### A comparison of elastic constant C11, mean nearest-neighbour distance and elastic constant C44 across crystals of the Cu3Au type

For 10 crystals of the Cu3Au type, we collect here the elastic constant C11, mean nearest-neighbour distance and elastic constant C44 as obtained from PBE calculations carried out in VASP.

```json
[
  {"crystal": "NbCo3", "C11 (GPa)": 361, "mean nearest-neighbour distance (Å)": 2.57, "C44 (GPa)": 161.0},
  {"crystal": "FeIr3", "C11 (GPa)": 441, "mean nearest-neighbour distance (Å)": 2.71, "C44 (GPa)": 196.3},
  {"crystal": "Rh3Ge", "C11 (GPa)": 252, "mean nearest-neighbour distance (Å)": 2.72, "C44 (GPa)": 104.2},
  {"crystal": "NbRh3", "C11 (GPa)": 402, "mean nearest-neighbour distance (Å)": 2.75, "C44 (GPa)": 182.2},
  {"crystal": "NbIr3", "C11 (GPa)": 522, "mean nearest-neighbour distance (Å)": 2.77, "C44 (GPa)": 246.5},
  {"crystal": "Pd3Ge", "C11 (GPa)": 209, "mean nearest-neighbour distance (Å)": 2.78, "C44 (GPa)": 67.9},
  {"crystal": "AlMo3", "C11 (GPa)": 194, "mean nearest-neighbour distance (Å)": 2.80, "C44 (GPa)": 78.3},
  {"crystal": "ScGa3", "C11 (GPa)": 126, "mean nearest-neighbour distance (Å)": 2.92, "C44 (GPa)": 33.7},
  {"crystal": "Pt3Pb", "C11 (GPa)": 217, "mean nearest-neighbour distance (Å)": 2.92, "C44 (GPa)": 54.4},
  {"crystal": "PrTl3", "C11 (GPa)": 63, "mean nearest-neighbour distance (Å)": 3.43, "C44 (GPa)": 27.8}
]
```

At one end of the range stands PrTl3, with a mean nearest-neighbour distance of 3.43 Å, and at the other NbCo3, with 2.57 Å. The mean nearest-neighbour distance and the elastic constant C44 broadly move in opposite directions: where the mean nearest-neighbour distance is larger, the elastic constant C44 is usually lower. An example of an exception is provided by NbIr3 and NbCo3. The mean nearest-neighbour distance is larger for NbIr3 (2.77 Å) than for NbCo3 (2.57 Å), but the elastic constant C44 is higher for NbIr3, at 246.5 GPa against 161.0 GPa.